Results for crystals that contain silver: Fermi velocity and density of states near the Fermi level

For 10 crystals that contain silver, Fermi velocity and density of states near the Fermi level were calculated with PBEsol in GPAW 26.7.0. The table sums up what came out. The average atomic mass needs no calculation of this kind, since the formula fixes it.

| crystal | mean atomic mass (u) | mean Fermi velocity (×10⁵ m/s) | DOS within 0.2 eV of the Fermi level (states/eV per atom) |
|---|---|---|---|
| Al2CoAg (P4mm) | 55 | 4.461 | 0.45 |
| InCuAg (Imm2) | 95 | 11.727 | 0.25 |
| InAgTeS (R3m) | 96 | 5.305 | 0.38 |
| InCuAgRu (Pmmm) | 97 | 3.356 | 0.74 |
| BaGaAg2 (R-3m) | 106 | 5.691 | 0.55 |
| InNiAgAu (F-43m) | 120 | 8.419 | 0.43 |
| TaAg3 (Cu3Au type) | 126 | 2.194 | 1.79 |
| TaAg (P4/nmm) | 144 | 4.109 | 0.83 |
| AgIr (Cmmm) | 150 | 4.043 | 1.03 |
| AgAu2Sn (F-43m) | 155 | 9.357 | 0.26 |

In most cases a higher density of states near the Fermi level goes along with a lower Fermi velocity. The trend breaks for BaGaAg2 and Al2CoAg. With 0.55 states/eV per atom against 0.45 states/eV per atom, the density of states near the Fermi level of BaGaAg2 is higher, while its Fermi velocity of 5.691 ×10⁵ m/s is higher than the 4.461 ×10⁵ m/s of Al2CoAg. InCuAg comes out on top for Fermi velocity with 11.727 ×10⁵ m/s, while TaAg3 sits at the bottom with 2.194 ×10⁵ m/s.